### Calculated mean nearest-neighbour distance and surface energy for films with (100) faces that contain arsenic

Below are 12 films with (100) faces that contain arsenic. For each, mean nearest-neighbour distance and surface energy were computed with PET-OMat-S+D3(BJ) in UPET 0.3.1.

| crystal | crystal structure | film | mean nearest-neighbour distance (Å) | surface energy (J/m²) |
|---|---|---|---|---|
| Ba2CdAs2(100) | Cmc2_1 | 4.6 Å | 2.8422 | 0.7 |
| K2NiAs2(100) | Cmcm | 6.4 Å | 2.6821 | 0.4 |
| Ga3SbAs2(100) | I-4m2 | 4.2 Å | 2.4633 | 0.6 |
| AlGa2SbAs2(100) | I-4m2 | 8.4 Å | 2.4910 | 0.8 |
| AlGa4As5(100) | I-4 | 18.0 Å | 2.4743 | 1.1 |
| Ga3SbAsP(100) | Imm2 | 8.1 Å | 2.4442 | 0.7 |
| AlIn4As5(100) | I-4m2 | 8.5 Å | 2.5872 | 0.7 |
| In2AsN(100) | Pmn2_1 | 7.8 Å | 2.2470 | 0.6 |
| GaIn2SbAs2(100) | Imm2 | 8.6 Å | 2.5640 | 0.6 |
| Ga3Sb2As(100) | I-4m2 | 8.5 Å | 2.5637 | 0.7 |
| TaAs(100) | I4_1md | 3.4 Å | 2.5509 | 2.3 |
| NbAs2(100) | C2/m | 16.4 Å | 2.6055 | 1.7 |

In this table the mean nearest-neighbour distance neither rises nor falls with the surface energy in any clear way. The largest mean nearest-neighbour distance belongs to Ba2CdAs2(100) (2.8422 Å), and the smallest mean nearest-neighbour distance to In2AsN(100) (2.2470 Å).